Calculated density of states near the Fermi level, lattice parameter a and formation energy of crystals of space group P4/mmm that contain cobalt

Below are calculated values for 6 crystals of space group P4/mmm that contain cobalt. The table gives the density of states near the Fermi level, lattice parameter a and formation energy, computed with AM05 in SIESTA 5.4.2. The formula alone gives the mean atomic mass. No calculation was needed for it.

| crystal | DOS within 0.2 eV of the Fermi level (states/eV per atom) | mean atomic mass (u) | a (Å) | formation energy (eV/atom) |
|---|---|---|---|---|
| Fe4Co3Pd | 0.692 | 63 | 2.74 | 0.00 |
| Fe4Co3Pt | 0.720 | 74 | 2.73 | -0.04 |
| TaAlCo2 | 0.727 | 81 | 2.78 | -0.42 |
| NbAlCo2 | 0.739 | 59 | 2.77 | -0.38 |
| MnFe4Co3 | 0.962 | 57 | 2.78 | 0.03 |
| Fe4Co3Ni | 1.012 | 57 | 2.81 | 0.01 |

The lattice parameter a and the density of states near the Fermi level tend to rise together. A larger lattice parameter a usually comes with a higher density of states near the Fermi level. Fe4Co3Pd and Fe4Co3Pt go against this. Fe4Co3Pd has a larger lattice parameter a (2.74 Å against 2.73 Å), yet its density of states near the Fermi level is lower (0.692 states/eV per atom against 0.720 states/eV per atom).